### Crystals that contain antimony: density and volume per atom

The following table contains density and volume per atom for 11 crystals that contain antimony. The values were calculated with UPET 0.3.1 at the PET-OMAD-S level. The mean atomic mass given in the table is derived from the formula, not from the calculations. Some of these crystals exist only on paper, and calculations of this kind do not show whether all of them can be made.

```
crystal             density (g/cm³)  mean atomic mass (u)  volume per atom (Å³)
Ba4BiSb (I4mm)                 5.77                146.68                 42.20
Cs2AgSbBr6 (Fm-3m)             4.76                 97.49                 34.02
ScSb (P6_3/mmc)                4.58                 83.36                 30.23
In2SbP (R3m)                   5.33                 95.59                 29.76
ZnAlSbTe (R3m)                 4.97                 85.43                 28.57
CdSb (rock salt)               7.49                117.09                 25.95
AlIn3Sb2PN (Pmm2)              5.58                 82.49                 24.56
Ga2InSbP2 (Imm2)               5.02                 73.00                 24.16
Ga6Sb2As3P (Cm)                6.22                 76.47                 20.41
Li2PtSb (F-43m)                8.88                 82.68                 15.47
Li2NbSbO6 (R3)                 5.15                 32.45                 10.47
```

Crystals with a larger volume per atom tend to have a higher mean atomic mass as well. Against this trend, the mean atomic mass of ScSb (83.36 u) is lower than that of CdSb (117.09 u), even though the volume per atom of ScSb (30.23 Å³) is larger than that of CdSb (25.95 Å³). The largest volume per atom in the table is found for Ba4BiSb (42.20 Å³), the smallest for Li2NbSbO6 (10.47 Å³).